Table of density and mean nearest-neighbour distance for crystals of two elements

Here we look at 10 crystals of two elements. Their density and mean nearest-neighbour distance were calculated in VASP 6.6.1 with SCAN, and the table below shows the results. The mean atomic mass is included for comparison. It follows from the formula rather than from any calculation.

```
crystal	structure	density (g/cm³)	mean nearest-neighbour distance (Å)	mean atomic mass (u)
SiO2	Pa-3	4.6	1.81	20.0
Si13C	R3	2.5	2.19	26.9
CaS	rock salt	2.6	2.85	36.1
CaGe2	I4/mmm	4.2	2.54	61.8
Mg3Sb2	Pn-3m	3.6	2.86	63.3
Cu3As	Cu3Au type	8.9	2.60	66.4
InP	wurtzite	4.8	2.55	72.9
Nb3Al	Pm-3n	7.4	2.66	76.4
RhSb3	Im-3	7.9	2.61	117.0
PdPt	P4/mmm	17.0	2.75	150.8
```

On the whole, the mean atomic mass rises along with the density: where the density is higher, the mean atomic mass is usually higher too. Not every pair follows the trend. Compare SiO2 and CaS: the density is 4.6 g/cm³ for SiO2 and 2.6 g/cm³ for CaS, while the mean atomic mass is 20.0 u and 36.1 u, so here the mean atomic mass is lower for the crystal whose density is higher. The lower density of CaS comes from how much room its atoms occupy, not from their mass: they are in fact heavier than those of SiO2, but the volume per atom of 23.057 Å³ exceeds the 7.290 Å³ of SiO2 by enough to reverse the order.